The table below lists the maximum gap near the Fermi level and maximum atomic spin moment of 9 point defects in crystals that contain germanium, calculated with RPBE in SIESTA 5.4.2. The crystal structures used here had been relaxed beforehand with PBEsol.

| crystal | crystal structure | defect | max. gap near the Fermi level (eV) | max. spin moment of an atom (μB) |
|---|---|---|---|---|
| TiSiGeSnO8 | Imm2 | P-doped, cell of 36 atoms | 0.67 | 0.717 |
| GeSnO4 | P-42_1m | Sn vacancy, cell of 23 atoms | 0.98 | 0.566 |
| GeSnS4 | I-4 | Bi-doped, cell of 30 atoms | 1.40 | 0.199 |
| GeO2 | P4_2/mnm | Ge vacancy, cell of 23 atoms | 1.70 | 0.563 |
| MgZnGeO4 | Imma | Ge vacancy, cell of 27 atoms | 2.12 | 0.496 |
| SrTiGeO5 | P2_1/c | Sr vacancy, cell of 31 atoms | 2.36 | 0.602 |
| Si4GeSnN8 | P1 | Ga-doped, cell of 28 atoms | 2.59 | 0.171 |
| Si3Ge3N8 | C2 | Al-doped, cell of 28 atoms | 3.03 | 0.130 |
| Si2GeN4 | I-42d | Ga-doped, cell of 28 atoms | 3.24 | 0.111 |

There is a general trend for the maximum gap near the Fermi level to fall as the maximum atomic spin moment rises, although it does not hold for every crystal. The Sr vacancy in SrTiGeO5 goes against the trend when set beside Bi-doped GeSnS4. Its maximum atomic spin moment is larger, 0.602 μB against 0.199 μB, while its maximum gap near the Fermi level is larger, 2.36 eV against 1.40 eV. Ga-doped Si2GeN4 and P-doped TiSiGeSnO8 mark the lower and upper limits of the maximum atomic spin moment, with 0.111 μB and 0.717 μB respectively.